## Density, minimum optical phonon frequency, bulk modulus and Debye temperature of crystals that contain carbon

Listed below are the density, minimum optical phonon frequency, bulk modulus and Debye temperature of 11 crystals that contain carbon, as calculated with PET-OMat-S in UPET.

\begin{tabular}{lrrrrr}
\hline
crystal & structure & density (g/cm³) & min. optical phonon at Γ (cm⁻¹) & bulk modulus (GPa) & elastic Debye temperature (K) \\
\hline
TaNb2CN2 & Imm2 & 10.1 & 112.17 & 291 & 567.7 \\
HfTa5C6 & P-3m1 & 14.0 & 72.01 & 298 & 531.9 \\
HfMo2CN2 & P3m1 & 10.5 & 89.29 & 279 & 435.1 \\
TaVC2 & P4/mmm & 10.3 & 199.97 & 299 & 651.6 \\
Al2CO & P-4m2 & 3.0 & 299.87 & 150 & 855.9 \\
Si4GeC5 & P3m1 & 3.8 & 131.09 & 200 & 1007.8 \\
Ge3C5 & P-43m & 5.6 & 240.71 & 201 & 865.2 \\
Ta3SiC4 & P-43m & 9.6 & 115.43 & 199 & 340.4 \\
Si2GeC & P-4m2 & 3.8 & 154.92 & 114 & 493.8 \\
Si6PbC & P1 & 4.2 & 51.48 & 86 & 412.1 \\
HfNbAlC & P-3m1 & 8.2 & 64.11 & 144 & 461.0 \\
\hline
\end{tabular}

The highest density in the table belongs to HfTa5C6, with 14.0 g/cm³, and the lowest to Al2CO, with 3.0 g/cm³. On the whole, a higher bulk modulus tends to come with a higher density. Al2CO and Si6PbC go against this tendency. With a bulk modulus of 150 GPa, Al2CO is above Si6PbC (86 GPa), while the density of Al2CO, 3.0 g/cm³, is lower than that of Si6PbC, 4.2 g/cm³. Averaged over the 4 crystals that contain tantalum, the density is 11.0 g/cm³. For the remaining crystals the mean is 5.6 g/cm³.

These calculations say nothing about whether every crystal here can be made, and some are known only on paper.